This table contains 17 crystals of space group I4/m that contain oxygen and their density, band gap, net spin moment per atom and formation energy, each calculated with PBEsol in VASP 6.6.1.

<table>
<tr><th>crystal</th><th>density (g/cm³)</th><th>band gap (eV)</th><th>net moment per atom (μB)</th><th>formation energy (eV/atom)</th></tr>
<tr><td>Sr2RuPbO6</td><td>6.988</td><td>0.0</td><td>0.2</td><td>-1.8395</td></tr>
<tr><td>Sr2RuGeO6</td><td>6.390</td><td>0.0</td><td>0.2</td><td>-2.0953</td></tr>
<tr><td>Sr2NiSeO6</td><td>5.947</td><td>0.0</td><td>0.2</td><td>-1.7492</td></tr>
<tr><td>RuSnPb2O6</td><td>9.433</td><td>0.0</td><td>0.2</td><td>-1.2255</td></tr>
<tr><td>Li4MoO4</td><td>3.382</td><td>0.0</td><td>0.1</td><td>-1.9489</td></tr>
<tr><td>Sr2CaRuO6</td><td>5.117</td><td>0.0</td><td>0.2</td><td>-2.2874</td></tr>
<tr><td>Sr2HfRuO6</td><td>7.216</td><td>0.0</td><td>0.2</td><td>-2.7129</td></tr>
<tr><td>Lu2AlFeO6</td><td>8.578</td><td>0.0</td><td>0.3</td><td>-2.7567</td></tr>
<tr><td>Sr2NiSO6</td><td>5.667</td><td>0.0</td><td>0.2</td><td>-1.8002</td></tr>
<tr><td>Sr2MnTeO6</td><td>5.874</td><td>0.0</td><td>0.5</td><td>-2.1273</td></tr>
<tr><td>ZrRuPb2O6</td><td>8.976</td><td>0.0</td><td>0.2</td><td>-1.8195</td></tr>
<tr><td>RuGePb2O6</td><td>9.602</td><td>0.0</td><td>0.2</td><td>-1.2087</td></tr>
<tr><td>Li4ReO4</td><td>5.227</td><td>0.0</td><td>0.0</td><td>-1.7818</td></tr>
<tr><td>Sr2NbRuO6</td><td>6.250</td><td>0.0</td><td>0.1</td><td>-2.5615</td></tr>
<tr><td>La2AlRuO6</td><td>7.286</td><td>0.0</td><td>0.1</td><td>-2.8084</td></tr>
<tr><td>CuWPb2O6</td><td>9.963</td><td>0.0</td><td>0.1</td><td>-1.4777</td></tr>
<tr><td>HfRuPb2O6</td><td>10.203</td><td>0.0</td><td>0.2</td><td>-1.8565</td></tr>
</table>

In these data, the formation energy gives no clear indication of the density. The density ranges from 3.382 g/cm³ for Li4MoO4 to 10.203 g/cm³ for HfRuPb2O6.

Band gaps calculated with PBEsol are usually smaller than measured ones.